For 11 point defects in crystals that contain lithium, the maximum gap near the Fermi level and maximum atomic spin moment given below were calculated at the PBEsol level using Quantum ESPRESSO.

| crystal | crystal structure | defect | max. gap near the Fermi level (eV) | max. spin moment of an atom (μB) |
|---|---|---|---|---|
| LiBO2 | I-42d | 12.5% Zn | 6.128 | 0.12 |
| LiNbO3 | R3c | Sn-doped, cell of 40 atoms | 3.381 | 0.12 |
| Li2VO2 | C2/m | V vacancy, cell of 29 atoms | 0.277 | 1.89 |
| LiAlO2 | R-3m | 14.3% Cd, +1% biaxial strain in the (0001) plane | 4.886 | 0.14 |
| Li4CrMoO8 | Amm2 | Cr-on-Li antisite (site 2 of 3), cell of 28 atoms | 1.231 | 2.07 |
| LiF | I4/mmm | 25% O, −1.6% biaxial strain in the (001) plane | 7.514 | 0.73 |
| LiHf2BiO6 | R3 | Ni-doped, cell of 40 atoms | 0.819 | 0.99 |
| LiIO3 | P6_3 | 16.7% N | 1.935 | 0.57 |
| Li7TaO6 | R3 | 16.7% N | 2.898 | 0.56 |
| LiMnO2 | Fddd | Mn vacancy, cell of 31 atoms | 0.298 | 3.06 |
| Li3PO4 | Pmn2_1 | 8.33% Mn | 2.615 | 3.31 |

As a rule, though not without exception, the crystals with a larger maximum atomic spin moment show a smaller maximum gap near the Fermi level. The tendency does not hold for LiF with 25% O and Sn-doped LiNbO3. Although LiF with 25% O has a larger maximum atomic spin moment (0.73 μB, against 0.12 μB for Sn-doped LiNbO3), its maximum gap near the Fermi level of 7.514 eV is larger than the 3.381 eV of Sn-doped LiNbO3.